**Table of change in volume per atom and distance to the site's neighbours for tellurium-doped crystals**

This data set lists the change in volume per atom and distance to the site's neighbours of 9 tellurium-doped crystals. All values were calculated with PBEsol in the unnamed plane-wave code.

```
crystal	crystal structure	defect	change in volume (%)	mean distance to neighbours (Å)
Cs3RbI2Br2	R-3m	Te-doped, cell of 32 atoms	0.04	3.8109
ZnAg2SnS4	I-42m	Te-doped, cell of 32 atoms	2.01	2.7134
B	R-3m	Te-doped, cell of 48 atoms	5.64	2.2124
SrTiO3	I4/mcm	Te-doped, cell of 40 atoms	3.05	2.1012
BeCd3S4	P-43m	Te-doped, cell of 32 atoms	2.31	2.4448
K4BrCl3	R-3m	Te-doped, cell of 32 atoms	1.52	3.3888
CdSe	wurtzite	Te-doped, cell of 36 atoms	1.69	2.9242
In2AsP	P-4m2	Te-doped, cell of 32 atoms	3.20	2.8829
GeO2	rutile	Te-doped, cell of 24 atoms	6.84	2.0955
```

At 3.8109 Å, the distance to the site's neighbours of Te-doped Cs3RbI2Br2 is the largest in the table, whereas that of Te-doped GeO2, at 2.0955 Å, is the smallest. In most cases, the entries with a larger distance to the site's neighbours are those with a smaller change in volume per atom.

Te-doped In2AsP and Te-doped BeCd3S4 go against this tendency. The distance to the site's neighbours of Te-doped In2AsP is larger (2.8829 Å compared with 2.4448 Å), but its change in volume per atom, at 3.20 %, is larger than the 2.31 % of Te-doped BeCd3S4. Although their distance to the site's neighbours is almost identical, 2.1012 Å for Te-doped SrTiO3 and 2.0955 Å for Te-doped GeO2, the two differ markedly in change in volume per atom: 3.05 % against 6.84 %.